For 7 films that contain oxygen, the table gives the electron affinity, ionisation energy, band gap and maximum atomic spin moment. These are calculated values, obtained with HISS in the unnamed plane-wave code. The structures used here come from an earlier relaxation with PBEsol.

| crystal | film | electron affinity (eV) | ionisation energy (eV) | band gap (eV) | max. spin moment of an atom (μB) |
|---|---|---|---|---|---|
| GdGaO3(11-20) | 7 Å, Ga at the surface | 4.2 | 8.1 | 3.908 | 6.864 |
| Ba2CuP2S2O6(001) | 13 Å, S at the surface | 5.5 | 7.6 | 2.046 | 0.798 |
| Ba2CuP2O8(001) | 13 Å, O at the surface | 2.7 | 7.4 | 4.746 | 0.795 |
| Ba2CuP2Se2O6(001) | 13 Å, Se at the surface | 6.3 | 6.8 | 0.596 | 0.790 |
| GdScO3(11-20) | 7 Å, Sc at the surface | 1.7 | 6.5 | 4.815 | 6.890 |
| Gd2O3(11-20) | 7 Å, Gd at the surface | 1.2 | 5.5 | 4.288 | 6.904 |
| LaGdO3(11-20) | 7 Å, La at the surface | 0.8 | 5.0 | 4.153 | 6.918 |

In general, crystals with a larger maximum atomic spin moment have a smaller electron affinity, although the relation is only approximate. The trend does not hold for GdGaO3(11-20) and Ba2CuP2O8(001). With 6.864 μB against 0.795 μB, GdGaO3(11-20) has the larger maximum atomic spin moment, and still its electron affinity, at 4.2 eV, is larger than that of Ba2CuP2O8(001), at 2.7 eV. Crystals that contain gadolinium, 4 in this table, average 6.894 μB in maximum atomic spin moment, while the others average 0.794 μB.